Here are 12 crystals of space group P4mm that contain nitrogen, each with its lattice parameter a and formation energy as calculated using MACE-MPA-0 in MACE.

```
crystal       a (Å)  formation energy (eV/atom)
ScAlIn2N4    3.2201                      -0.559
Zr2HfVN4     3.1890                      -1.550
CaNbNO2      3.9248                      -2.262
Ta4BrN       3.1759                      -0.316
ZrTi2TaN4    3.1045                      -1.542
Zn2Ni3Pd3N2  3.9784                      -0.016
Zr2HfTaN4    3.2101                      -1.555
ZrHf3C2N2    3.2518                      -1.442
YSc4AlN6     3.2292                      -1.669
Ta3V3N4      3.0437                      -0.971
Mn2Ni3Pd3N2  3.9705                       0.063
BaNbNO2      4.1501                      -2.276
```

BaNbNO2 has the largest lattice parameter a in the table, 4.1501 Å, and Ta3V3N4 the smallest lattice parameter a, 3.0437 Å. The lattice parameter a and the formation energy show no clear relation to each other here.